We calculated band gaps for 12 crystals that contain titanium with HSE06, using the unnamed plane-wave code, and put the results in the table below. For the structures, we started from ones relaxed with PBE. Just to be clear, the mean atomic mass comes from the formula, not from the calculations.

| crystal | band gap (eV) | mean atomic mass (u) |
|---|---|---|
| Ti3Si3N8 (P-6) | 3.027 | 24 |
| TiSiC2 (P-4m2) | 1.621 | 25 |
| TiO2 (I4_1/amd) | 3.611 | 27 |
| Sc4Ti3O12 (R-3) | 4.186 | 27 |
| TiVO4 (I-4m2) | 0.000 | 27 |
| LiLaTiO4 (P4/nmm) | 3.922 | 37 |
| HfTi3O8 (Immm) | 3.486 | 38 |
| HfTi3O8 (C2/m) | 3.438 | 38 |
| Ti3MoS8 (Cmmm) | 0.000 | 41 |
| BaSrTi2O6 (Fm-3m) | 3.215 | 42 |
| Sr2TiSnO6 (P4/mmm) | 3.361 | 44 |
| HfTiO4 (C2/m) | 4.302 | 48 |

As far as this table goes, band gap and mean atomic mass look unrelated. The 9 crystals that contain oxygen have a mean band gap of 3.280 eV, the rest 1.549 eV.